We calculated elastic constant C13, elastic constant C11, transverse speed of sound and maximum zone-centre phonon frequency without LO shift for 7 crystals of space group P3m1 with MACE-MPA-0. MACE was used for all runs. The results are listed below.

| crystal | C13 (GPa) | C11 (GPa) | transverse speed of sound (km/s) | max. phonon at Γ, no LO shift (cm⁻¹) |
|---|---|---|---|---|
| Cd6TeSe2S3 | 29 | 65 | 1.639 | 262 |
| Zn2Hg2SeS3 | 35 | 79 | 1.823 | 293 |
| Al5BAs6 | 46 | 122 | 2.934 | 408 |
| Al2Ga3InP6 | 47 | 142 | 3.343 | 432 |
| AlGaTlP3 | 49 | 122 | 2.487 | 423 |
| LuYO3 | 104 | 264 | 2.506 | 493 |
| Ti2NbCN2 | 192 | 480 | 5.097 | 608 |

For Ti2NbCN2 the elastic constant C11 is 480 GPa, the highest value here. For Cd6TeSe2S3 it is 65 GPa, the lowest value. Where the maximum zone-centre phonon frequency without LO shift is higher, the elastic constant C11 is mostly higher too.